Calculated lattice parameter b and lattice parameter a of crystals of space group C222 that contain oxygen

Below you will find 14 crystals of space group C222 that contain oxygen, together with their lattice parameter b and lattice parameter a. These numbers were calculated using MACE and MACE-MPA-0+D3(BJ). The mean atomic mass is included for comparison. It follows from the formula rather than from the calculations.

```
crystal	mean atomic mass (u)	b (Å)	a (Å)
Hf2SnO6	63.5	10.49	6.20
ZrHf2TiO8	52.0	10.39	5.60
Zr2HfSnO8	50.6	10.69	5.68
Y2TaNbO8	48.3	11.22	5.67
Zr2HfGeO8	46.8	10.41	5.57
Zr2HfTiO8	44.7	10.47	5.62
Zr2HfSiO8	43.1	10.18	5.50
HfTi3O8	37.5	9.86	5.45
HfSi2O6	36.7	9.87	5.18
Si2SnO6	30.1	9.58	5.22
ZrSi2O6	27.0	10.03	5.18
Si2GeO6	25.0	9.06	5.14
TiSi2O6	22.2	9.48	5.16
GeC2O6	21.4	8.34	4.54
```

The largest lattice parameter b in this table is that of Y2TaNbO8, 11.22 Å, while the smallest is that of GeC2O6, 8.34 Å. As a rule, crystals with a larger lattice parameter b also have a larger lattice parameter a, though there are exceptions. Not every pair follows this. The lattice parameter a of Y2TaNbO8 (5.67 Å) is smaller than that of Hf2SnO6 (6.20 Å), even though Y2TaNbO8 has a larger lattice parameter b, 11.22 Å against 10.49 Å. The 3 crystals that contain germanium have a mean lattice parameter b of 9.27 Å, while the rest have a mean of 10.21 Å. Calculations of this kind do not tell us whether all of these crystals can actually be made, and some exist only on paper.